### Net spin moment per atom and degree of spin polarisation near the Fermi level of crystals of two elements

For 8 crystals of two elements, the net spin moment per atom and degree of spin polarisation near the Fermi level were calculated with PBEsol. The calculations were run in SIESTA 5.4.2, and the results are collected in the table below. Before these calculations, all structures were relaxed with PBE. The mean atomic mass is determined by the formula and does not depend on the calculations.

| crystal | structure | net moment per atom (μB) | mean atomic mass (u) | degree of spin polarisation (%) |
|---|---|---|---|---|
| TiAu3 | I4/mmm | 0.1 | 159.69 | 7 |
| TaCo2 | cubic Laves | 0.2 | 99.61 | 22 |
| MnPd3 | Cu3Au type | 1.1 | 93.55 | 14 |
| CrSb | NiAs type | 1.4 | 86.88 | 36 |
| Ni2Cu3 | Immm | 0.1 | 61.60 | 44 |
| Co7Cu | P4/mmm | 1.4 | 59.51 | 73 |
| Fe2Ni3 | C2/m | 1.4 | 57.55 | 67 |
| MnB | Pnma | 0.9 | 32.87 | 28 |

The degree of spin polarisation near the Fermi level and the mean atomic mass tend to move in opposite directions. The tendency does not hold for Ni2Cu3 and MnB. Of the two, Ni2Cu3 has the higher degree of spin polarisation near the Fermi level, at 44 % compared with 28 %. Its mean atomic mass, however, is higher: 61.60 u compared with 32.87 u. The degree of spin polarisation near the Fermi level ranges from 7 % for TiAu3 to 73 % for Co7Cu.